The table below lists the longitudinal speed of sound and mean nearest-neighbour distance of 11 crystals of space group Pm-3m, all of which were calculated with optB88-vdW in CP2K.

| crystal | longitudinal speed of sound (km/s) | mean nearest-neighbour distance (Å) |
|---|---|---|
| Cd3PbSe4 | 3.630 | 2.9524 |
| Na4ClF3 | 5.422 | 2.5027 |
| CsRb3H4 | 2.927 | 3.0392 |
| Cd4Te3S | 3.575 | 3.0138 |
| Rb4I3Br | 2.463 | 3.6225 |
| La4PTe3 | 4.037 | 3.2053 |
| BaB6 | 8.622 | 1.9546 |
| SnPb3Te4 | 3.083 | 3.2983 |
| Cs3RbH4 | 2.620 | 3.1338 |
| CdPb3Se4 | 3.301 | 3.0867 |
| Rb4IBr3 | 2.640 | 3.5108 |

The table suggests that a larger mean nearest-neighbour distance goes, more often than not, with a lower longitudinal speed of sound. Against this trend, La4PTe3 combines a larger mean nearest-neighbour distance than CsRb3H4 (3.2053 Å versus 3.0392 Å) with a longitudinal speed of sound that is higher (4.037 km/s versus 2.927 km/s). SnPb3Te4 and Cs3RbH4 form a further exception: SnPb3Te4 has the larger mean nearest-neighbour distance of the two (3.2983 Å against 3.1338 Å), yet its longitudinal speed of sound of 3.083 km/s is higher than the 2.620 km/s of Cs3RbH4. The mean nearest-neighbour distance ranges from 1.9546 Å for BaB6 up to 3.6225 Å for Rb4I3Br.